### A table of Poisson's ratio, Young's modulus and Debye temperature for crystals that contain phosphorus

For 13 crystals that contain phosphorus, the Poisson's ratio, Young's modulus and Debye temperature were calculated with MACE-MPA-0+D3(BJ), using MACE. The results are gathered in the table below.

| crystal | structure | Poisson's ratio | Young's modulus (GPa) | elastic Debye temperature (K) |
|---|---|---|---|---|
| Be2SiGeAsP3 | P1 | 0.2746 | 130.45 | 493.78 |
| Ga5InAs5P | Cm | 0.3047 | 85.34 | 293.48 |
| In4SbAsP2 | P-42m | 0.3383 | 58.00 | 222.93 |
| Be2SiGeAs2P2 | P1 | 0.2786 | 125.88 | 453.88 |
| Zn2Sn2As3P | C2 | 0.3304 | 73.01 | 261.98 |
| Al4InSb4P | I-4 | 0.3124 | 66.80 | 263.39 |
| In4AsP3 | Amm2 | 0.3324 | 68.88 | 257.05 |
| Ga2AsP | R3m | 0.2846 | 104.37 | 349.56 |
| Ga3In3AsP5 | Cm | 0.3017 | 88.17 | 314.70 |
| Al3In3Sb3As2P | Cm | 0.3297 | 60.51 | 238.87 |
| Al2GaSbAsP | P1 | 0.3064 | 91.09 | 337.27 |
| MgCdGe2P4 | I-4 | 0.3681 | 63.27 | 294.15 |
| Li6AsPO8 | Pm | 0.2731 | 104.84 | 585.21 |

Crystals with a higher Young's modulus tend to have a lower Poisson's ratio. The tendency is not without exceptions. Compare Zn2Sn2As3P with Al4InSb4P: the Young's modulus of Zn2Sn2As3P, 73.01 GPa, is higher than the 66.80 GPa of Al4InSb4P, and yet the Poisson's ratio of Zn2Sn2As3P, 0.3304, is higher than that of Al4InSb4P, 0.3124. The tendency does not hold for In4AsP3 and Al3In3Sb3As2P either. Of the two, In4AsP3 has the higher Young's modulus, 68.88 GPa against 60.51 GPa for Al3In3Sb3As2P, while its Poisson's ratio, 0.3324, is higher than the 0.3297 found for Al3In3Sb3As2P. Of all the crystals listed, MgCdGe2P4 has the highest Poisson's ratio, at 0.3681. The lowest Poisson's ratio belongs to Li6AsPO8, at 0.2731.